The table lists mean nearest-neighbour distance and density for 18 crystals with the zinc-blende structure, calculated with CHGNet 0.3.0 in the chgnet package. The column of mean atomic mass was taken from the formulas, not computed.

```
crystal  mean atomic mass (u)  mean nearest-neighbour distance (Å)  density (g/cm³)
MgS                      28.2                                 2.46             2.03
AlP                      29.0                                 2.39             2.30
BeS                      20.5                                 2.11             2.35
AlN                      20.5                                 1.90             3.20
TiGe                     60.2                                 2.56             3.86
ZnS                      48.7                                 2.36             4.00
GaP                      50.3                                 2.38             4.02
CuCl                     49.5                                 2.34             4.18
GeTe                    100.1                                 2.87             4.55
ZnSe                     72.2                                 2.49             5.06
GaAs                     72.3                                 2.49             5.07
CdSe                     95.7                                 2.69             5.32
NbGe                     82.8                                 2.55             5.40
ZnTe                     96.5                                 2.68             5.40
ZnO                      40.7                                 2.00             5.45
TlF                     111.7                                 2.69             6.18
CoN                      36.5                                 1.84             6.28
HfGe                    125.6                                 2.65             7.24
```

Where the mean nearest-neighbour distance is larger, the mean atomic mass is usually higher too. Counterexample: MgS, mean nearest-neighbour distance 2.46 Å, mean atomic mass 28.2 u, against CuCl, mean nearest-neighbour distance 2.34 Å, mean atomic mass 49.5 u. The mean nearest-neighbour distance is larger for MgS, the mean atomic mass lower.